The table below lists mean nearest-neighbour distance and density of states near the Fermi level for 9 films that contain gold, all calculated with r2SCAN in VASP.

```
crystal,crystal structure,film,mean nearest-neighbour distance (Å),DOS within 0.2 eV of the Fermi level (states/eV per atom)
InAuO2(10-10),R-3m,5.7 Å,2.0208,0.62
BeAu(001),P2_13,11.6 Å,2.3985,0.20
Li2GaAu(110),F-43m,6.5 Å,2.5743,0.35
MgAl2AgAu2(10-10),P-3m1,15.5 Å,2.6482,0.32
InAuSb2(11-20),P3m1,8.6 Å,2.6859,0.09
Au2Pt4Mo3(001),–,"12 Å, Au at the surface",2.7318,0.74
AgAu(11-20),WC type,8.6 Å,2.7900,0.33
Au8Pt(001),I4/mmm,8.1 Å,2.8286,0.29
AuSn(110),CsCl type,9.9 Å,2.9559,0.43
```

There is no obvious pattern connecting density of states near the Fermi level with mean nearest-neighbour distance in the table. Of all the crystals listed, Au2Pt4Mo3(001) has the highest density of states near the Fermi level (0.74 states/eV per atom) and InAuSb2(11-20) the lowest (0.09 states/eV per atom).